### Comparing electron affinity, mean nearest-neighbour distance, ionisation energy and minimum direct gap in films with (100) faces

Using the unnamed code with PBEsol, the electron affinity, mean nearest-neighbour distance, ionisation energy and minimum direct gap were calculated for 10 films with (100) faces. The table below shows what came out.

\begin{tabular}{lrrrrrr}
\hline
crystal & crystal structure & film & electron affinity (eV) & mean nearest-neighbour distance (Å) & ionisation energy (eV) & minimum direct gap (eV) \\
\hline
TiO2(100) & P2\_1/c & 4.7 Å & 5.235 & 1.835 & 7.7 & 2.6 \\
YNbO4(100) & P2\_1 & 5.1 Å & 4.037 & 1.968 & 6.8 & 2.9 \\
Sr2ZrTiO6(100) & I4/m & 11.2 Å & 3.147 & 2.041 & 6.2 & 3.0 \\
Ca2SnO4(100) & Pbam & 11.5 Å & 3.792 & 2.129 & 5.6 & 1.9 \\
ZnHgSe2(100) & Pna2\_1 & 14.3 Å & 4.769 & 2.460 & 5.5 & 0.7 \\
Ga2InAs3(100) & Imm2 & 6.1 Å & 4.718 & 2.474 & 5.0 & 0.8 \\
AlIn4As3P2(100) & I-4m2 & 8.4 Å & 3.992 & 2.515 & 5.1 & 1.1 \\
KAuS(100) & Cmcm & 6.3 Å & 2.603 & 2.578 & 4.6 & 2.0 \\
La5As4P(100) & Immm & 4.3 Å & 2.588 & 2.811 & 3.5 & 1.0 \\
Sr5TeSe4(100) & I4/m & 19.9 Å & 2.618 & 3.044 & 4.4 & 1.9 \\
\hline
\end{tabular}

Comparing any two crystals in the table, the one with the larger mean nearest-neighbour distance will usually have the lower ionisation energy. This is a general pattern rather than a rule without exceptions. AlIn4As3P2(100) does not follow this pattern. Its mean nearest-neighbour distance of 2.515 Å is larger than the 2.474 Å of Ga2InAs3(100), yet its ionisation energy, 5.1 eV, is higher than that of Ga2InAs3(100) (5.0 eV). Of all the crystals in the table, Sr5TeSe4(100) has the largest mean nearest-neighbour distance, at 3.044 Å, and TiO2(100) has the smallest mean nearest-neighbour distance, at 1.835 Å.